**Calculated elastic constant C33, band gap and longitudinal speed of sound, crystals of space group R-3m**

This data set holds 10 crystals of space group R-3m with their elastic constant C33, band gap and longitudinal speed of sound, all calculated with PBEsol using VASP.

```
crystal    C33 (GPa)  band gap (eV)  longitudinal speed of sound (km/s)
Pb5TeSe4          74           0.28                                3.30
Ni3Pb2S2         124           0.00                                3.54
Cs2MgS2O6         17           4.80                                3.80
Li3In2            82           0.00                                3.83
CaPbSe2           84           1.27                                3.87
NaLaS2            50           2.45                                4.44
NaSbS2            65           0.89                                4.65
TiMo3            308           0.00                                6.17
Si3Ge            181           0.31                                7.26
SiC              501           0.26                               11.65
```

The elastic constant C33 was highest for SiC and lowest for Cs2MgS2O6, with values of 501 GPa and 17 GPa. Where the elastic constant C33 was higher, the band gap was mostly smaller. Si3Ge and Li3In2 did not fit this. The elastic constant C33 of Si3Ge was higher (181 GPa against 82 GPa), but its band gap, 0.31 eV, was larger than the 0.00 eV of Li3In2. Averaged over the 4 crystals that contain sulfur, the elastic constant C33 was 64 GPa. For the remaining crystals the mean was 205 GPa.